Formation energy and maximum atomic spin moment of crystals that contain chlorine

Calculations with PBEsol in VASP 6.6.1 yielded the formation energy and maximum atomic spin moment of 17 crystals that contain chlorine, which are listed below. Unlike the other columns, the mean atomic mass is determined by the formula alone and is not a result of the calculations.

```
crystal	structure	formation energy (eV/atom)	mean atomic mass (u)	max. spin moment of an atom (μB)
Zn3CrAs2Cl2	Cmm2	-0.27	59	3.55
Na2Mn3P2Cl2	C2/c	-0.40	38	3.08
Tl4MoPbCl12	R-3m	-0.92	86	1.35
NaCoCl3	Cmcm	-1.03	38	2.46
CuPb2H4Cl2O4	P4mm	-1.08	47	0.60
Cs2Cu2Br3Cl3	Cm	-1.10	74	0.45
Rb2OsBr3Cl3	Fmm2	-1.14	79	1.41
CsNiCl3	R-3m	-1.20	60	1.38
NaMnCl3	R-3	-1.37	37	4.43
CsCrCl3	C2/m	-1.41	58	3.60
Cs2CuCl4	I4/mmm	-1.42	67	0.28
Rb3Mo2Cl9	P6_3/mmc	-1.44	55	1.57
ZrVCl6	Fm-3m	-1.49	44	2.42
K3MoCl6	Fm-3m	-1.52	43	2.37
Li2MnCl4	Cmmm	-1.53	30	4.41
Rb3CrCl6	I4/mmm	-1.61	52	2.82
K3NaCrCl6	R-3m	-1.63	37	3.59
```

For most of the crystals, a larger maximum atomic spin moment goes together with a lower mean atomic mass. One departure from the trend involves Zn3CrAs2Cl2 and K3MoCl6: Zn3CrAs2Cl2 has the larger maximum atomic spin moment of the two (3.55 μB versus 2.37 μB) but the higher mean atomic mass (59 u versus 43 u). The 3 crystals that contain copper have a mean maximum atomic spin moment of 0.44 μB, compared with 2.75 μB for the remainder. Among the crystals considered, NaMnCl3 has the largest maximum atomic spin moment (4.43 μB) and Cs2CuCl4 the smallest (0.28 μB).